## Numerical results for crystals that contain lead: minimum direct gaps

Calculations with PBEsol in GPAW 26.7.0 gave the minimum direct gaps of 9 crystals that contain lead, which the table reports. The geometries had been relaxed with PBE before the present calculations. Unlike the other columns, the mean atomic mass comes directly from the formula.

| crystal | structure | minimum direct gap (eV) | mean atomic mass (u) |
|---|---|---|---|
| SnPbB2O6 | R-3 | 3.63 | 44.4 |
| SrZr2PbO6 | Amm2 | 3.57 | 57.3 |
| GaPb3PO7 | P6_3mc | 2.47 | 69.5 |
| ZrTi2Pb3O9 | P4/mmm | 1.62 | 63.5 |
| CdPbSe2 | P3m1 | 1.40 | 119.4 |
| ZnPb2Se2S | Cm | 1.33 | 111.6 |
| Zn2Pb2TeS3 | P3m1 | 1.22 | 96.1 |
| Pb4Te2SeS | Pmm2 | 0.33 | 149.4 |
| SnPbTe2 | Pmm2 | 0.15 | 145.3 |

Of all entries, SnPbB2O6 has the largest minimum direct gap (3.63 eV) and SnPbTe2 the smallest minimum direct gap (0.15 eV). The minimum direct gap and the mean atomic mass tend to move in opposite directions: where the minimum direct gap is larger, the mean atomic mass is mostly lower.

CdPbSe2 and Zn2Pb2TeS3 depart from this tendency. The minimum direct gap of CdPbSe2 is larger (1.40 eV against 1.22 eV), but its mean atomic mass is higher (119.4 u against 96.1 u). Splitting the table gives 4 crystals that contain oxygen, with a mean minimum direct gap of 2.82 eV. The other crystals average 0.89 eV.

Not all of these crystals are necessarily possible to make. Calculations of this type cannot decide that, and some exist only on paper.